The table lists distance to the site's neighbours and change in volume per atom for 13 point defects in crystals that contain antimony, calculated with SevenNet-0+D3(BJ) in SevenNet 0.13.0.

| crystal | crystal structure | defect | mean distance to neighbours (Å) | change in volume (%) |
|---|---|---|---|---|
| SbI3Cl8 | P-1 | O-doped, cell of 36 atoms | 1.8302 | -1.22 |
| CdSb2O6 | P-31m | As-doped, cell of 27 atoms | 1.8762 | -2.12 |
| BiSbO4 | Cmmm | F-doped, cell of 24 atoms | 2.0643 | 1.55 |
| CdSbO3 | R3 | In-doped, cell of 40 atoms | 2.1849 | -1.04 |
| SbOF | Pnma | S-doped, cell of 24 atoms | 2.3779 | 3.72 |
| Al2GaSb3 | I-4m2 | Se-doped, cell of 30 atoms | 2.4942 | -1.95 |
| LiZnSb | half-Heusler | Si-doped, cell of 24 atoms | 2.5458 | -2.48 |
| K3SbO4 | P2/c | Na-doped, cell of 32 atoms | 2.5695 | -2.22 |
| In6SbAs5 | P3m1 | Ge-doped, cell of 36 atoms | 2.6019 | 0.25 |
| Ga2SbAs | P3m1 | Te-doped, cell of 36 atoms | 2.6918 | 0.26 |
| InAlSb2 | R3m | Ge-doped, cell of 28 atoms | 2.7491 | 0.45 |
| Al3Ga4Sb7 | R3m | Mg-doped, cell of 42 atoms | 2.7574 | 0.55 |
| BiSbSe3 | R3m | 7.69% Cd, −0.5% biaxial strain in the (0001) plane | 2.8733 | -0.53 |

In this set, distance to the site's neighbours does not follow change in volume per atom in any clear way. Change in volume per atom is largest for S-doped SbOF (3.72 %) and smallest for Si-doped LiZnSb (-2.48 %).